This table gives the maximum atomic spin moment and density of states near the Fermi level of 13 point defects in crystals that contain iron. Every value was computed with PBEsol using GPAW.

```
crystal  crystal structure                                    defect  max. spin moment of an atom (μB)  DOS within 0.4 eV of the Fermi level (states/eV per atom)
GeFe2O4             spinel                Bi-doped, cell of 28 atoms                               3.6                                                        0.4
FeNiB2                Amm2       Fe-on-Ni antisite, cell of 24 atoms                               0.9                                                        0.5
AlFe2B2               Cmmm                                     25% C                               1.3                                                        0.5
TiFe             CsCl type                                    25% Co                               0.6                                                        0.6
Fe2O3                 R-3c                Pb-doped, cell of 40 atoms                               3.5                                                        0.8
Fe3Sn                Fm-3m              Sn vacancy, cell of 31 atoms                               2.6                                                        0.8
Fe                     bcc  far pair of Zn dopants, cell of 16 atoms                               2.3                                                        0.8
FeBr2                    –                             25% Cu, sheet                               3.5                                                        0.9
Fe2B                I4/mcm                Mn-doped, cell of 24 atoms                               1.7                                                        0.9
Fe7Ru                Im-3m              Ru vacancy, cell of 31 atoms                               2.5                                                        1.0
Zr2Fe               I4/mcm       Fe-on-Zr antisite, cell of 24 atoms                               2.4                                                        1.1
TiFe2             P6_3/mmc                                    25% Mn                               3.0                                                        1.2
Fe3Mo             P6_3/mmc              Mo vacancy, cell of 23 atoms                               1.2                                                        1.4
```

Between density of states near the Fermi level and maximum atomic spin moment, the table shows no evident link. Values of maximum atomic spin moment range from 0.6 μB for TiFe with 25% Co up to 3.6 μB for Bi-doped GeFe2O4. Mean maximum atomic spin moment: 1.3 μB for the 3 crystals that contain boron, 2.5 μB for the others.